### Table of Fermi velocity and density of states near the Fermi level for crystals that contain carbon

The table below gives the Fermi velocity and density of states near the Fermi level of 6 crystals that contain carbon, calculated with revPBE in FLEUR MaX-R8.1. For the structures themselves, I relied on an earlier relaxation with r2SCAN. The mean atomic mass is simply derived from the formula and is not a calculated result.

| crystal | mean Fermi velocity (×10⁵ m/s) | DOS within 0.2 eV of the Fermi level (states/eV per atom) | mean atomic mass (u) |
|---|---|---|---|
| ZrTaC2 (R-3m) | 7.2 | 0.286 | 74.05 |
| TiTaC2 (R-3m) | 6.7 | 0.298 | 63.21 |
| TaVC2 (R-3m) | 4.8 | 0.415 | 63.98 |
| HfTiCN (P3m1) | 4.1 | 0.385 | 63.09 |
| HfTiPC (P3m1) | 2.9 | 0.585 | 67.34 |
| HfTiAsC (P3m1) | 2.6 | 0.735 | 78.32 |

Of the crystals in the table, ZrTaC2 has the highest Fermi velocity, at 7.2 ×10⁵ m/s, and HfTiAsC has the lowest Fermi velocity, at 2.6 ×10⁵ m/s. There is a general tendency for the Fermi velocity to be lower where the density of states near the Fermi level is higher. This does not hold for TaVC2 and HfTiCN. The density of states near the Fermi level of TaVC2 is higher, at 0.415 states/eV per atom against 0.385 states/eV per atom, but its Fermi velocity is higher, at 4.8 ×10⁵ m/s against 4.1 ×10⁵ m/s. Taking separately the 3 crystals that contain tantalum, I find a mean Fermi velocity of 6.2 ×10⁵ m/s, compared with 3.2 ×10⁵ m/s for the other crystals.